**Calculated Young's modulus and band gap for crystals that contain zinc**

Values of Young's modulus and band gap for 10 crystals that contain zinc follow. They were calculated with r2SCAN in GPAW 26.7.0.

| crystal | structure | Young's modulus (GPa) | band gap (eV) |
|---|---|---|---|
| ZnIn2Se2S2 | Cmm2 | 58.04 | 1.5 |
| ZnGeP2 | I-42d | 137.22 | 1.4 |
| ZnSiAsP | I2_12_12_1 | 134.66 | 1.4 |
| ZnIn2Se4 | P-42m | 54.83 | 1.4 |
| LiZnSb | half-Heusler | 77.01 | 1.2 |
| Zn2HgTe2S | P3m1 | 51.26 | 0.0 |
| LiZn | Fd-3m | 73.57 | 0.0 |
| ZnTe | rock salt | 70.77 | 0.0 |
| LiZn2Rh | Heusler | 103.71 | 0.0 |
| ZrZn | CsCl type | 136.60 | 0.0 |

The Young's modulus is highest for ZnGeP2 (137.22 GPa) and lowest for Zn2HgTe2S (51.26 GPa). The Young's modulus does not follow the band gap in any clear way here. These calculations do not show whether all of these crystals can be made. Some exist only on paper.